The table below lists mean nearest-neighbour distance and formation energy for 9 crystals of space group Immm, all calculated with SevenNet-0 in SevenNet.

| crystal | mean nearest-neighbour distance (Å) | formation energy (eV/atom) |
|---|---|---|
| Al8Ni2Cu4IrRu | 2.54 | −0.54 |
| HfTi2C3 | 2.19 | −0.90 |
| Hf2Nb3CN4 | 2.23 | −1.18 |
| YAl2N3 | 2.07 | −1.18 |
| Sc2InN3 | 2.26 | −1.23 |
| TiSi3O8 | 1.80 | −2.68 |
| TaNbAl2O8 | 1.95 | −2.81 |
| HfTiSi2O8 | 1.84 | −2.88 |
| Ca2BeF6 | 1.93 | −3.33 |

- Of all crystals in the table, Al8Ni2Cu4IrRu has the largest mean nearest-neighbour distance (2.54 Å) and TiSi3O8 the smallest mean nearest-neighbour distance (1.80 Å).
- On the whole, crystals with a higher formation energy also have a larger mean nearest-neighbour distance, though not every pair follows this.
- HfTi2C3 and Sc2InN3 don't fit this. The formation energy of HfTi2C3 is higher (−0.90 eV/atom vs. −1.23 eV/atom), but its mean nearest-neighbour distance of 2.19 Å is smaller than the 2.26 Å of Sc2InN3.
- Same story for TiSi3O8 versus Ca2BeF6. The formation energy of TiSi3O8 is higher, −2.68 eV/atom compared with −3.33 eV/atom, but its mean nearest-neighbour distance is smaller, at 1.80 Å against 1.93 Å for Ca2BeF6.